We list 18 crystals of four elements in the table below. Each row shows the formation energy, density and minimum optical phonon frequency of one crystal. These values were computed with SevenNet-0 in SevenNet.

<table>
<tr><th>crystal</th><th>formation energy (eV/atom)</th><th>density (g/cm³)</th><th>min. optical phonon at Γ (cm⁻¹)</th></tr>
<tr><td>CuBiC2O6 (R-3)</td><td>−1.203</td><td>5.61</td><td>69.8</td></tr>
<tr><td>TiSiSn2O8 (Cmm2)</td><td>−2.204</td><td>5.60</td><td>127.8</td></tr>
<tr><td>CaSc2CO2 (I4/mmm)</td><td>−2.071</td><td>3.14</td><td>138.4</td></tr>
<tr><td>Sr2ZrHfS6 (P-3m1)</td><td>−1.660</td><td>4.15</td><td>−127.2</td></tr>
<tr><td>Hf2Ti2NbN5 (Imm2)</td><td>−1.636</td><td>9.45</td><td>−59.1</td></tr>
<tr><td>LiIn3Co6Sb3 (P-6m2)</td><td>−0.085</td><td>8.52</td><td>−33.1</td></tr>
<tr><td>YSc2B2N5 (Immm)</td><td>−0.542</td><td>4.20</td><td>−535.3</td></tr>
<tr><td>YAl3In2N6 (Cm)</td><td>−0.859</td><td>4.94</td><td>86.0</td></tr>
<tr><td>NbPb2BiO6 (Pmm2)</td><td>−1.655</td><td>7.63</td><td>−120.4</td></tr>
<tr><td>ScAl2GaO6 (Pm)</td><td>−2.815</td><td>4.08</td><td>−46.9</td></tr>
<tr><td>LuSc2AlO6 (P-6m2)</td><td>−3.345</td><td>5.31</td><td>−62.1</td></tr>
<tr><td>BaTi2SnO7 (Imma)</td><td>−2.555</td><td>5.46</td><td>−247.9</td></tr>
<tr><td>Sc2AlGaO6 (P-6m2)</td><td>−3.018</td><td>4.28</td><td>120.8</td></tr>
<tr><td>ZrSnPb2O6 (R3m)</td><td>−1.964</td><td>8.13</td><td>−86.5</td></tr>
<tr><td>Nb3CoPd2Ge3 (Amm2)</td><td>−0.474</td><td>9.06</td><td>58.2</td></tr>
<tr><td>Li2PdPbO4 (I-4m2)</td><td>−1.143</td><td>7.10</td><td>−46.9</td></tr>
<tr><td>Ti4MoCN4 (Imm2)</td><td>−1.327</td><td>6.05</td><td>88.6</td></tr>
<tr><td>Mg2ScTaO6 (Pmm2)</td><td>−2.724</td><td>4.04</td><td>−139.4</td></tr>
</table>

- The highest minimum optical phonon frequency belongs to CaSc2CO2. The lowest minimum optical phonon frequency belongs to YSc2B2N5.
- The minimum optical phonon frequency does not follow the formation energy in any clear way here.
- The mean minimum optical phonon frequency is 98.9 cm⁻¹ for the 3 crystals that contain carbon. It is −74.1 cm⁻¹ for all other crystals.

In the table, a negative phonon frequency stands for an imaginary frequency. An imaginary frequency means that the structure is not stable in this form.